## Calculated shortest interatomic distance and minimum direct gap of crystals that contain carbon

For 8 crystals that contain carbon we compute the shortest interatomic distance and minimum direct gap with PBE in the unnamed code. The table gives the values. We compute the mean atomic mass from the formula rather than from the simulations.

| crystal | structure | mean atomic mass (u) | shortest distance (Å) | minimum direct gap (eV) |
|---|---|---|---|---|
| K2PtC2 | P-3m1 | 59.5 | 1.275 | 0.96 |
| SiC | Pnma | 20.0 | 1.840 | 3.05 |
| Be2C | Fm-3m | 10.0 | 1.874 | 4.14 |
| SiC | P6_3mc | 20.0 | 1.893 | 3.34 |
| SiC | wurtzite | 20.0 | 1.893 | 3.95 |
| SiC | Pm-3n | 20.0 | 1.894 | 2.08 |
| SiC | zinc blende | 20.0 | 1.896 | 4.53 |
| SiC | P6_422 | 20.0 | 1.940 | 3.00 |

The table shows a tendency for the mean atomic mass to decrease as the minimum direct gap increases. A case that does not fit is the comparison of SiC (zinc blende) (minimum direct gap 4.53 eV, mean atomic mass 20.0 u) with Be2C (minimum direct gap 4.14 eV, mean atomic mass 10.0 u), where the larger minimum direct gap is accompanied by a higher mean atomic mass. Among the crystals, SiC (zinc blende) reaches the largest minimum direct gap with 4.53 eV, while K2PtC2 shows the smallest minimum direct gap with 0.96 eV.